### Maximum atomic spin moment and degree of spin polarisation near the Fermi level of crystals of three elements from calculation

This table gives the maximum atomic spin moment and degree of spin polarisation near the Fermi level of 10 crystals of three elements. Every value was computed with optB88-vdW using VASP. Relaxation of the structures had been done with PBE ahead of these runs.

| crystal | structure | max. spin moment of an atom (μB) | degree of spin polarisation (%) |
|---|---|---|---|
| Na2CuO2 | Immm | 0.487 | 4.2 |
| Nb3Cr3Ga2 | Pmm2 | 0.327 | 4.5 |
| ZrRu2N3 | I4/mmm | 0.531 | 10.0 |
| Co2SiGe | P2_1/m | 0.328 | 23.1 |
| Co3AgW2 | R-3m | 0.903 | 37.5 |
| Ti2Co3Ag | R-3m | 1.029 | 39.2 |
| MnAl4Cu | I422 | 1.149 | 42.3 |
| FeNiCl4 | Cmmm | 3.411 | 55.6 |
| Fe2NiAu | P2/m | 2.705 | 63.1 |
| ZnCo4Pb | P-6m2 | 1.548 | 63.9 |

At 63.9 %, the degree of spin polarisation near the Fermi level of ZnCo4Pb is the highest listed. Na2CuO2 sits at the other end with 4.2 %. In general, a higher degree of spin polarisation near the Fermi level goes with a larger maximum atomic spin moment in this table. For ZnCo4Pb (degree of spin polarisation near the Fermi level 63.9 %, maximum atomic spin moment 1.548 μB) and FeNiCl4 (degree of spin polarisation near the Fermi level 55.6 %, maximum atomic spin moment 3.411 μB), the tendency fails: the higher degree of spin polarisation near the Fermi level belongs to ZnCo4Pb, yet its maximum atomic spin moment is smaller.